**Debye temperature, density, Young's modulus and elastic constant C12 of crystals that contain copper: calculated values**

The following table covers 11 crystals that contain copper. The Debye temperature, density, Young's modulus and elastic constant C12 given there were calculated in UPET with PET-OMat-S.

| crystal | elastic Debye temperature (K) | density (g/cm³) | Young's modulus (GPa) | C12 (GPa) |
|---|---|---|---|---|
| Cu2Ir (CdI2 type) | 350.1 | 13.608 | 219 | 158.9 |
| Al3CuIr (P3m1) | 424.7 | 7.193 | 185 | 93.3 |
| Cu7Ir (P4/mmm) | 318.1 | 10.823 | 140 | 143.7 |
| ZnCuP (half-Heusler) | 366.8 | 5.815 | 112 | 65.6 |
| Ti2CuW (P4/mmm) | 296.4 | 9.230 | 122 | 142.4 |
| Mg2Cu4Te3S3 (P3m1) | 175.2 | 4.653 | 29 | 49.5 |
| ZrCu2Si2 (I4/mmm) | 455.6 | 6.299 | 181 | 102.0 |
| Al6Ni2CuPt (P3m1) | 473.2 | 6.048 | 187 | 85.4 |
| Cu3Ge (Cu3Au type) | 261.1 | 8.547 | 78 | 100.4 |
| Al2Ni2Cu3 (R3m) | 388.0 | 6.949 | 134 | 96.7 |
| CdCuAgSiSe4 (I-4) | 222.3 | 5.283 | 53 | 48.3 |

At 219 GPa, the Young's modulus of Cu2Ir is the highest in the table. That of Mg2Cu4Te3S3, at 29 GPa, is the lowest. Crystals with a higher Debye temperature tend, on the whole, to have a higher Young's modulus as well. For ZrCu2Si2 and Cu2Ir the tendency is reversed. The Debye temperature is 455.6 K for ZrCu2Si2 and 350.1 K for Cu2Ir, while the Young's modulus is 181 GPa and 219 GPa, so that the Young's modulus of ZrCu2Si2 is lower despite its higher Debye temperature. Likewise, ZnCuP has a higher Debye temperature than Cu7Ir, at 366.8 K against 318.1 K, but a lower Young's modulus, at 112 GPa against 140 GPa.